Overview of elastic constant C13, maximum zone-centre phonon frequency without LO shift and shear modulus in crystals of space group P3m1

This table collects calculated elastic constant C13, maximum zone-centre phonon frequency without LO shift and shear modulus for 13 crystals of space group P3m1, obtained with PBEsol in the unnamed code.

| crystal | C13 (GPa) | max. phonon at Γ, no LO shift (cm⁻¹) | shear modulus (GPa) |
|---|---|---|---|
| Hg4TeSe3 | 33.8 | 172.21 | 13.3 |
| Zn5HgTe5Se | 29.6 | 217.19 | 18.2 |
| InAlSb2 | 24.8 | 303.84 | 24.0 |
| Zn5CdTe5S | 30.6 | 305.84 | 21.1 |
| ZnCd5Se3S3 | 41.0 | 313.93 | 17.8 |
| Ti2AlAg | 64.9 | 321.94 | 57.8 |
| Al2GaBiAs2 | 30.4 | 355.57 | 30.1 |
| Ga6As5P | 29.7 | 358.32 | 44.3 |
| YGaInN3 | 97.4 | 587.65 | 67.9 |
| HfTiAsC | 129.0 | 590.63 | 26.9 |
| Ge3C | 54.5 | 609.74 | 48.5 |
| Zr2VCN2 | 184.6 | 616.02 | 167.4 |
| ZrCdN2 | 99.4 | 638.03 | 58.4 |

Of all entries, ZrCdN2 has the highest maximum zone-centre phonon frequency without LO shift, 638.03 cm⁻¹, and Hg4TeSe3 the lowest, 172.21 cm⁻¹. The maximum zone-centre phonon frequency without LO shift generally follows the shear modulus: a higher shear modulus mostly comes with a higher maximum zone-centre phonon frequency without LO shift. Against this tendency, Ti2AlAg combines a higher shear modulus than HfTiAsC (57.8 GPa against 26.9 GPa) with a maximum zone-centre phonon frequency without LO shift that is lower (321.94 cm⁻¹ against 590.63 cm⁻¹). In shear modulus, Ti2AlAg and ZrCdN2 are close, at 57.8 GPa and 58.4 GPa, yet in maximum zone-centre phonon frequency without LO shift they are well apart, at 321.94 cm⁻¹ and 638.03 cm⁻¹.